The table below gives the mean nearest-neighbour distance and lattice parameter c of 10 crystals of the NiAs type, as calculated with LDA in CP2K.

```
crystal,mean nearest-neighbour distance (Å),c (Å)
ZnTe,2.8245,6.5747
VAs,2.4539,6.4744
TiS,2.4277,6.3301
MnTe,2.7825,6.2368
VP,2.3538,6.1749
MgS,2.5895,6.1162
MnSe,2.5855,5.9510
MoC,2.1815,5.6588
VN,2.0338,5.2250
CoSi,2.2788,4.9397
```

The lattice parameter c ranges from 4.9397 Å for CoSi to 6.5747 Å for ZnTe. Where the lattice parameter c is larger, the mean nearest-neighbour distance is mostly larger too. This does not hold for TiS and MgS. The lattice parameter c of TiS is larger (6.3301 Å against 6.1162 Å), but its mean nearest-neighbour distance is smaller, at 2.4277 Å against 2.5895 Å. Likewise, VAs does not follow the tendency when set beside MnTe. At 6.4744 Å, its lattice parameter c is larger than the 6.2368 Å of MnTe, while its mean nearest-neighbour distance (2.4539 Å) is smaller than that of MnTe (2.7825 Å). When one element is exchanged for heavier members of the same group, as in VN 5.2250 Å, VP 6.1749 Å, VAs 6.4744 Å, the lattice parameter c rises at each step.